Gathered in the table are 9 crystals that contain erbium, together with their density, maximum atomic spin moment and mean nearest-neighbour distance as calculated with the unnamed code using PBE.

```
crystal              density (g/cm³)  max. spin moment of an atom (μB)  mean nearest-neighbour distance (Å)
ErY (WC type)                   6.39                               2.4                                 3.58
ErTlTeSe (R3m)                  7.48                               2.6                                 3.07
ErAl2 (cubic Laves)             6.01                               2.6                                 2.95
LaErAsP (R3m)                   6.55                               2.7                                 2.93
ErCuAs2 (P4/nmm)                8.37                               2.6                                 2.69
ErGa5Co (P4/mmm)                7.88                               2.5                                 2.62
ErAgSO (I-4m2)                  7.45                               2.8                                 2.48
RbErO2 (R-3m)                   6.84                               2.9                                 2.47
ErVO4 (I4_1/amd)                5.79                               2.9                                 1.82
```

- At one end of the range of mean nearest-neighbour distances stands ErY with 3.58 Å, at the other ErVO4 with 1.82 Å.
- The data suggest that the mean nearest-neighbour distance is generally smaller in crystals whose maximum atomic spin moment is larger.
- A counterexample is provided by ErTlTeSe, whose maximum atomic spin moment is larger than that of ErGa5Co (2.6 μB against 2.5 μB) while its mean nearest-neighbour distance is larger (3.07 Å against 2.62 Å).